# Crystals that contain palladium and their calculated density of states near the Fermi level and Fermi velocity

What you see in the table are the density of states near the Fermi level and Fermi velocity of 16 crystals that contain palladium, calculated with PBE using FLEUR. One thing to keep in mind is that the structures were relaxed with PBEsol before these calculations were done. The column with the mean atomic mass needs no calculation at all. You can read it off the formula.

```
crystal,structure,DOS within 0.2 eV of the Fermi level (states/eV per atom),mean Fermi velocity (×10⁵ m/s),mean atomic mass (u)
AuPd2Ge,Heusler,0.570,6.372,120.61
PdPtS2,P-3m1,0.426,3.912,91.41
ZnIn2Pd,Pmm2,0.303,8.734,100.36
PdSn,CsCl type,0.448,8.362,112.56
ZnCd2Pd,Pmm2,0.309,9.598,99.16
PdPtTe2,P-3m1,0.511,5.754,139.18
TiCu2Pd,P4/mmm,1.390,1.906,70.34
ScPd,CsCl type,0.675,6.239,75.69
TiPd2Ir,Heusler,0.898,2.770,113.23
TiAgPd2,Heusler,0.993,3.460,92.14
LiPd2Sn,Heusler,0.393,8.792,84.62
FeCoPdRu,Pmmm,1.247,2.973,80.57
CoPd,WC type,0.996,3.405,82.68
TiZnPd2,Heusler,0.777,3.617,81.52
FePd,R-3m,0.841,3.894,81.13
CoNiPdPt,Pmmm,1.334,2.810,104.78
```

If you scan the Fermi velocity column, the top value belongs to ZnCd2Pd with 9.598 ×10⁵ m/s and the bottom value to TiCu2Pd with 1.906 ×10⁵ m/s. If you sort by Fermi velocity, the density of states near the Fermi level tends to drop as you go along. It is a tendency, not a strict rule.

One pair that breaks the pattern is AuPd2Ge and PdPtS2. The Fermi velocity of AuPd2Ge is 6.372 ×10⁵ m/s and that of PdPtS2 is 3.912 ×10⁵ m/s, yet the density of states near the Fermi level of AuPd2Ge, 0.570 states/eV per atom, is higher than the 0.426 states/eV per atom of PdPtS2. Averaged over the 4 crystals that contain titanium, the Fermi velocity is 2.938 ×10⁵ m/s. Over the remaining crystals it is 5.904 ×10⁵ m/s. TiPd2Ir (2.770 ×10⁵ m/s) and CoNiPdPt (2.810 ×10⁵ m/s) are close in Fermi velocity. In density of states near the Fermi level they are clearly apart, at 0.898 states/eV per atom and 1.334 states/eV per atom.